This table holds calculated maximum gap near the Fermi level and substitution energy of 7 point defects in crystals that contain tin. Method: r2SCAN+D3(BJ), program: GPAW.

\begin{tabular}{lrrrr}
\hline
crystal & crystal structure & defect & max. gap near the Fermi level (eV) & substitution energy (eV) \\
\hline
ZnSnTe2 & R3m & Hg-doped, cell of 28 atoms & 0.467 & 0.69 \\
Sn4Se7S & Pm & P-doped, cell of 24 atoms & 0.526 & 2.07 \\
TiSn2S6 & P-3m1 & Zr-doped, cell of 36 atoms & 0.704 & -3.19 \\
ZrSnS4 & P3m1 & Al-doped, cell of 24 atoms & 0.895 & -0.32 \\
CdSn2O3 & C2/m & Cl-doped, cell of 36 atoms & 1.082 & 2.32 \\
SnS2 & CdI2 type & As-doped, cell of 27 atoms & 1.082 & 2.33 \\
PtSn2S6 & C2/m & Cl-doped, cell of 27 atoms & 1.190 & 0.23 \\
\hline
\end{tabular}

Of all crystals here, As-doped SnS2 has the highest substitution energy and Zr-doped TiSn2S6 the lowest. Sorting by the substitution energy leaves the maximum gap near the Fermi level without a clear pattern. Defect energies are for neutral defects, with atoms exchanged with the pure elements.